Calculated volume per atom and density of states near the Fermi level for crystals that contain zirconium

I calculated the volume per atom and density of states near the Fermi level of 16 crystals that contain zirconium with optB88-vdW in CP2K, and the results are in the table below. I added the mean atomic mass for comparison. It comes from the formula, not from the calculations.

| crystal | structure | volume per atom (Å³) | mean atomic mass (u) | DOS within 0.2 eV of the Fermi level (states/eV per atom) |
|---|---|---|---|---|
| ZrV2N3 | P-3m1 | 9.927 | 39 | 0.75 |
| ZrTiN2 | R-3m | 10.860 | 42 | 0.41 |
| ZrVCN | R3m | 10.804 | 42 | 0.47 |
| Zr2NbCN2 | Imm2 | 12.079 | 53 | 0.34 |
| ZrMoS4 | Cm | 20.136 | 53 | 0.62 |
| ZrN | zinc blende | 15.459 | 53 | 0.36 |
| ZrMoC2 | R-3m | 11.560 | 53 | 0.33 |
| ZrMoN2 | R-3m | 11.132 | 54 | 0.56 |
| ZrTiMo2Si4 | Pmm2 | 16.142 | 55 | 0.67 |
| ZrTi3Ge2 | I4mm | 17.421 | 63 | 0.99 |
| Zr2HfN3 | P-3m1 | 12.034 | 67 | 0.32 |
| ZrTaN2 | P-3m1 | 11.667 | 75 | 0.41 |
| ZrZn | CsCl type | 18.732 | 78 | 0.33 |
| Zr3HfSi2Ge2 | Pm | 18.426 | 82 | 0.22 |
| ZrWTe2S2 | P-6m2 | 23.480 | 99 | 0.60 |
| Sr2Zr2GaIr4 | C2/m | 21.058 | 133 | 0.56 |

Crystals with a larger volume per atom mostly have a higher mean atomic mass as well. ZrMoS4 and ZrTaN2 go against this. The volume per atom of ZrMoS4 is larger (20.136 Å³ against 11.667 Å³), but its mean atomic mass is lower than that of ZrTaN2 (53 u against 75 u).